Below are the minimum direct gap, mean nearest-neighbour distance and layer spacing of 10 sheets that contain iodine. We calculated them with rev-vdW-DF2, using VASP.

| crystal | form | minimum direct gap (eV) | mean nearest-neighbour distance (Å) | layer spacing (Å) |
|---|---|---|---|---|
| TlI | 4 layers | 2.12 | 3.3194 | 6.467 |
| Tl2ICl | 3 layers | 1.41 | 3.1377 | 6.230 |
| PbIBr | 4 layers | 2.03 | 3.1242 | 6.672 |
| GeI2 | 3 layers | 2.08 | 3.0178 | 6.937 |
| CdI2 | 2 layers | 2.43 | 3.0111 | 6.878 |
| ZrI2 | 2 layers | 0.40 | 2.9333 | 7.484 |
| MgZnI4 | 2 layers | 2.17 | 2.8802 | 6.815 |
| LuTlPI | turned 180°, Tl over I | 2.00 | 2.8611 | 9.278 |
| PbIF | 2 layers | 2.03 | 2.8316 | 9.126 |
| Ag2IBr | 3 layers | 0.84 | 2.7836 | 7.068 |

Compare the mean nearest-neighbour distance with the layer spacing. In most cases the crystal whose mean nearest-neighbour distance is larger has the smaller layer spacing. Compare GeI2 and MgZnI4. GeI2 has the larger mean nearest-neighbour distance, 3.0178 Å against 2.8802 Å. But its layer spacing, 6.937 Å, is larger than the 6.815 Å of MgZnI4. Likewise, compare LuTlPI with Ag2IBr. With 2.8611 Å, LuTlPI has the larger mean nearest-neighbour distance, while Ag2IBr has 2.7836 Å. Still, the layer spacing of LuTlPI is larger: 9.278 Å, whereas Ag2IBr has 7.068 Å. A near match in mean nearest-neighbour distance (2.8802 Å for MgZnI4, 2.8611 Å for LuTlPI) does not mean a near match in layer spacing. Here it is 6.815 Å against 9.278 Å. The largest mean nearest-neighbour distance belongs to TlI, with 3.3194 Å. The smallest mean nearest-neighbour distance belongs to Ag2IBr, with 2.7836 Å.